Calculated lattice parameter c, mean nearest-neighbour distance and density of crystals of space group P422 that contain tellurium

Here is what I got for 9 crystals of space group P422 that contain tellurium. The table lists their lattice parameter c, mean nearest-neighbour distance and density, all calculated with PBE in GPAW 26.7.0.

| crystal | c (Å) | mean nearest-neighbour distance (Å) | density (g/cm³) |
|---|---|---|---|
| TaNbTe8 | 6.91 | 2.895 | 7.1 |
| ZrMoTe8 | 7.03 | 2.869 | 6.6 |
| TiWTe8 | 6.89 | 2.844 | 7.0 |
| BaAl4PbTe8 | 6.75 | 2.782 | 5.1 |
| TaVTe8 | 6.90 | 2.840 | 7.0 |
| TaWTe8 | 6.87 | 2.848 | 7.6 |
| ZrWTe8 | 7.02 | 2.868 | 7.1 |
| WSnTe8 | 8.06 | 2.886 | 6.3 |
| HfWTe8 | 7.01 | 2.865 | 7.5 |

In general, the lattice parameter c and the mean nearest-neighbour distance go up together here. Where the lattice parameter c is larger, the mean nearest-neighbour distance tends to be larger too. It doesn't hold for every pair. For ZrMoTe8 I get a lattice parameter c of 7.03 Å and a mean nearest-neighbour distance of 2.869 Å, for TaNbTe8 a lattice parameter c of 6.91 Å and a mean nearest-neighbour distance of 2.895 Å, so ZrMoTe8 has the larger lattice parameter c but its mean nearest-neighbour distance is smaller. WSnTe8 has the largest lattice parameter c in the table at 8.06 Å, and BaAl4PbTe8 has the smallest lattice parameter c at 6.75 Å. Along TiWTe8 6.89 Å, ZrWTe8 7.02 Å, HfWTe8 7.01 Å there is no steady trend in the lattice parameter c, even though only one element moves down the group.